## Calculated effective electron mass, effective hole mass and band gap for crystals of four elements

Here you find calculated effective electron mass, effective hole mass and band gap for 20 crystals of four elements. The method is PBEsol, and the program is Quantum ESPRESSO. The crystal structures were relaxed beforehand with another method, PBE. The mean atomic mass does not come from the calculations. You can get it from the formula alone. Expect the PBEsol band gaps to be somewhat smaller than measured values.

```
crystal	structure	mean atomic mass (u)	electron mass (mₑ)	hole mass (mₑ)	band gap (eV)
Mg2Cd2Te3Se	Pmm2	91.9	0.11	0.28	1.1
CsRbLi4I6	C2/m	84.0	0.31	0.74	3.5
Al6Sb3AsP2	Cm	55.3	0.12	0.20	0.3
ScInPN	P3m1	51.2	0.88	0.31	0.7
MgZn2SeS2	P3m1	49.7	0.15	0.34	1.6
K6IBrO2	P4/mmm	47.3	0.33	1.24	0.9
ZrHfTiO6	P3m1	46.0	1.88	0.71	1.8
HfSi4PbN8	P1	43.6	0.43	1.16	0.9
Li2TaSbO6	R3	41.3	0.67	3.89	3.0
SrMgZnN2	P2/c	41.1	0.14	0.35	1.0
SrTi2SnO6	P4mm	39.8	0.88	0.67	1.2
GaInBN3	P3m1	39.6	0.16	0.39	0.7
Al3GaIn2N6	P3m1	38.7	0.16	0.64	1.0
Al3GaIn2N6	P31m	38.7	0.17	0.46	1.4
ScAlInN3	Cm	38.1	0.24	0.62	1.7
BaZrAl2O6	Imm2	37.9	1.50	1.17	3.3
Zr2SiGeO8	I-4	34.3	1.53	1.54	3.9
ScAl2InN4	P1	33.7	0.29	0.99	2.2
Si2GeSnO8	C2	31.3	0.64	3.52	3.3
NaCNO	R3m	16.3	0.66	2.61	4.4
```

Compare the effective electron mass and effective hole mass columns. Mostly, where the effective electron mass is larger, the effective hole mass is larger too. Not all crystals follow it. ScInPN has a larger effective electron mass than ScAl2InN4, 0.88 mₑ versus 0.29 mₑ. Its effective hole mass, however, is smaller: 0.31 mₑ versus 0.99 mₑ. The effective electron mass is largest for ZrHfTiO6 (1.88 mₑ) and smallest for Mg2Cd2Te3Se (0.11 mₑ).